**Crystals of space group I2_12_12_1: minimum direct gap, volume per atom, lattice parameter b and effective electron mass**

For 11 crystals of space group I2_12_12_1 we calculated the minimum direct gap, volume per atom, lattice parameter b and effective electron mass with PBE, using VASP, and the results are collected in the following table.

| crystal | minimum direct gap (eV) | volume per atom (Å³) | b (Å) | electron mass (mₑ) |
|---|---|---|---|---|
| ZnSiAsP | 1.27 | 20.742 | 5.57 | 0.36 |
| GaCuPCl | 1.02 | 21.943 | 5.79 | 0.19 |
| ZnGeAsP | 0.55 | 21.949 | 5.64 | 0.04 |
| LiGaSeS | 2.46 | 22.157 | 5.83 | 0.29 |
| AlAgSeS | 1.51 | 23.347 | 5.96 | 0.17 |
| AlGaSbP | 0.42 | 25.175 | 5.85 | 0.09 |
| AlCuAsBr | 1.19 | 25.805 | 6.11 | 0.17 |
| GeSeS | 1.89 | 27.520 | 6.06 | 0.79 |
| LiInTeSe | 1.43 | 30.343 | 6.38 | 0.21 |
| SnSeS | 1.57 | 32.748 | 6.35 | 0.33 |
| ZrSeS | 1.95 | 35.052 | 6.32 | 0.97 |

The volume per atom spans from 20.742 Å³ for ZnSiAsP to 35.052 Å³ for ZrSeS. On the whole, the volume per atom goes up with the lattice parameter b: where the lattice parameter b is larger, the volume per atom tends to be larger too.

Not every pair fits. LiInTeSe has a lattice parameter b of 6.38 Å and ZrSeS one of 6.32 Å, so the lattice parameter b of LiInTeSe is larger, but the volume per atom of LiInTeSe is smaller: 30.343 Å³, compared with 35.052 Å³ for ZrSeS. Averaged over the 4 crystals that contain phosphorus, the volume per atom is 22.452 Å³. For the rest it is 28.139 Å³. With PBE, we expect volumes that are slightly too large and, as a result, densities that are slightly too low. Whether all of these crystals can be made is not something these calculations can answer, and some of them have so far only been described on paper.